## Maximum gap near the Fermi level, defect formation energy and maximum shift of a host atom for a set of nitrogen vacancies in crystals that contain nitrogen

The table below lists the maximum gap near the Fermi level, defect formation energy and maximum shift of a host atom of 10 nitrogen vacancies in crystals that contain nitrogen, all calculated with r2SCAN in the unnamed plane-wave code.

| crystal | crystal structure | defect | max. gap near the Fermi level (eV) | defect formation energy (eV) | max. shift of a host atom (Å) |
|---|---|---|---|---|---|
| AlIn2N3 | Cm | N vacancy (site 3 of 6), cell of 23 atoms | 1.371 | 3.343 | 0.260 |
| ScAl2N3 | P6_3mc | N vacancy (next to 4 Al), cell of 47 atoms | 2.416 | 6.018 | 0.064 |
| SiGe4SnN8 | I-4 | N vacancy (next to 2 Ge and 1 Si), cell of 27 atoms | 0.912 | 3.429 | 0.210 |
| AlGa2N3 | Cm | N vacancy (site 3 of 6), cell of 35 atoms | 2.214 | 4.314 | 0.102 |
| Si3Ge3N8 | Imm2 | N vacancy (site 2 of 4), cell of 27 atoms | 1.508 | 3.548 | 0.127 |
| YSc4N5 | C2/m | N vacancy (next to 4 Sc and 2 Y), cell of 49 atoms | 0.672 | 3.723 | 0.112 |
| SiGe5N8 | I-4 | N vacancy (next to 3 Ge), cell of 27 atoms | 0.680 | 2.809 | 0.199 |
| ZnAl6SiN8 | Pm | N vacancy (site 5 of 6), cell of 31 atoms | 2.222 | 6.427 | 0.105 |
| LiGe2N3 | Cmc2_1 | N vacancy (3-fold site), cell of 35 atoms | 1.270 | 3.340 | 0.235 |
| AlGaIn5N7 | R3m | N vacancy (site 4 of 7), cell of 41 atoms | 0.619 | 1.956 | 0.176 |

- As a rough rule in this table, the defect formation energy is higher for crystals whose maximum gap near the Fermi level is larger, although not every pair follows it.
- The trend breaks for the N vacancy in AlIn2N3 relative to the N vacancy in YSc4N5, where a larger maximum gap near the Fermi level (1.371 eV rather than 0.672 eV) comes with a defect formation energy that is lower, namely 3.343 eV rather than 3.723 eV.
- The N vacancy in ZnAl6SiN8 has the highest defect formation energy in the table at 6.427 eV, while the N vacancy in AlGaIn5N7 has the lowest at 1.956 eV.